The lattice parameter b and effective electron mass in this table come from r2SCAN+rVV10 calculations in the unnamed code and cover 6 crystals of space group P2.

```
crystal       b (Å)  electron mass (mₑ)
SiSn2PbO8    5.6394                0.21
TiSi3Sn2O12  4.9705                0.78
MgMnW2O8     5.6921                1.86
SiGeSn2O8    5.4314                0.26
SnSiO4       4.8630                0.47
HfSiSn2O8    5.5552                0.34
```

Between lattice parameter b and effective electron mass there is no clear pattern in this table. The largest lattice parameter b in the table belongs to MgMnW2O8 (5.6921 Å), the smallest to SnSiO4 (4.8630 Å).